## Surface energy, work function and density of states near the Fermi level for a set of films that contain germanium

This table covers 10 films that contain germanium. The surface energy, work function and density of states near the Fermi level shown for each were calculated with PBEsol, with Quantum ESPRESSO 7.5 as the code.

```
crystal	crystal structure	film	surface energy (J/m²)	work function (eV)	DOS within 0.2 eV of the Fermi level (states/eV per atom)
HfTiSi3Ge(100)	C2	6.5 Å	1.897	4.19	0.58
Mn2IrGe(110)	F-43m	4.1 Å	1.881	4.37	0.70
CoNiSiGe(010)	Pmc2_1	17.3 Å	2.390	4.45	0.36
NiRuGe2(100)	P2_1	14.1 Å	1.719	4.48	0.43
Ni2SiGe(001)	P2_1/m	11.3 Å	1.658	4.49	0.43
Al2Ga2PdGe(11-20)	R3m	8.6 Å	0.910	4.49	0.33
Ge2Sn3Pb(010)	Imm2	6.7 Å	0.635	4.51	0.34
CuIrGe2(010)	Pnnm	13.1 Å	1.335	4.51	0.48
SiGe2Pb(11-20)	P3m1	6.2 Å	0.562	4.52	0.32
Si5Ge3C2(100)	Imm2	7.0 Å	1.120	4.69	0.16
```

The largest work function in the table belongs to Si5Ge3C2(100) (4.69 eV), and the smallest to HfTiSi3Ge(100) (4.19 eV). On the whole, the surface energy goes down as the work function goes up: where the work function is larger, the surface energy is mostly lower. For CuIrGe2(010) against Al2Ga2PdGe(11-20) it works the other way: the larger work function belongs to CuIrGe2(010) (4.51 eV against 4.49 eV), but the surface energy of CuIrGe2(010) is higher (1.335 J/m² against 0.910 J/m²). A further exception shows up for Si5Ge3C2(100) and Ge2Sn3Pb(010). With 4.69 eV against 4.51 eV, Si5Ge3C2(100) has the larger work function of the two, while its surface energy (1.120 J/m²) is higher than that of Ge2Sn3Pb(010) (0.635 J/m²). A good pair to compare is CuIrGe2(010) and SiGe2Pb(11-20). Their work functions are close, at 4.51 eV and 4.52 eV, while their surface energies are well apart, at 1.335 J/m² and 0.562 J/m².